**Computed density and volume per atom across crystals that contain indium**

What follows is a table of density and volume per atom for 10 crystals that contain indium, computed with PBE+D4 in the unnamed plane-wave code. Mean atomic mass in the table comes from the formula, not from the calculations.

```
crystal             mean atomic mass (u)  density (g/cm³)  volume per atom (Å³)
HfIn4SiO6 (C2)                        63              6.9                  15.2
InPd (CsCl type)                     111             10.5                  17.4
InAs (zinc blende)                    95              5.5                  28.5
InTe (rock salt)                     121              6.8                  29.7
InSb (zinc blende)                   118              5.6                  35.0
InSe (P6_3/mmc)                       97              5.4                  29.6
InP (rock salt)                       73              5.9                  20.4
InP (zinc blende)                     73              4.7                  25.6
In3Se (Cu3Au type)                   106              6.8                  26.0
InSe (R3m)                            97              5.5                  29.2
```

Of all entries, InSb shows the largest volume per atom, 35.0 Å³, and HfIn4SiO6 the smallest, 15.2 Å³. Crystals with a higher mean atomic mass mostly have a larger volume per atom as well, though not in every case. InPd goes against this: its mean atomic mass is higher than that of InAs (111 u against 95 u), yet its volume per atom is smaller, 17.4 Å³ against 28.5 Å³.